Computed density of states near the Fermi level and work function for a set of films with (110) faces

The table holds density of states near the Fermi level and work function for 17 films with (110) faces. The values come from LDA calculations run in GPAW. Relaxation of the structures was done first, with r2SCAN.

| crystal | crystal structure | film | DOS within 0.2 eV of the Fermi level (states/eV per atom) | work function (eV) |
|---|---|---|---|---|
| SrSnP(110) | P4/nmm | 9.2 Å | 0.26 | 3.7 |
| NiPdSi2(110) | Pmm2 | 4.6 Å | 0.28 | 5.1 |
| LiAg(110) | CsCl type | 8.9 Å | 0.31 | 3.6 |
| Li2CdGe(110) | Heusler | 4.5 Å | 0.32 | 3.6 |
| NiIrSiGe(110) | Pmm2 | 9.1 Å | 0.38 | 5.1 |
| LiPd2Sn(110) | Heusler | 8.9 Å | 0.40 | 4.5 |
| PtSn4(110) | Ccce | 11.2 Å | 0.42 | 4.4 |
| InAs(110) | rock salt | 8.0 Å | 0.43 | 4.9 |
| ScH2(110) | fluorite | 5.0 Å | 0.44 | 2.7 |
| AuSn(110) | CsCl type | 14.8 Å | 0.44 | 4.6 |
| VWSi4(110) | C2/m | 11.7 Å | 0.50 | 5.1 |
| TiRu(110) | CsCl type | 12.9 Å | 0.64 | 4.7 |
| Al2RhIr(110) | P4/mmm | 4.2 Å | 0.65 | 5.2 |
| Mo(110) | bcc | 19.9 Å | 0.73 | 4.8 |
| ScS(110) | rock salt | 9.1 Å | 0.77 | 3.3 |
| Zr3AlIn2(110) | P4/mmm | 8.7 Å | 1.02 | 4.0 |
| V2In(110) | I4/mmm | 4.5 Å | 1.30 | 4.8 |

The largest work function in the table belongs to Al2RhIr(110) (5.2 eV), the smallest to ScH2(110) (2.7 eV). Density of states near the Fermi level does not follow work function in any clear way across these crystals. The mean work function is 5.1 eV among the 3 crystals that contain silicon and 4.2 eV among the rest.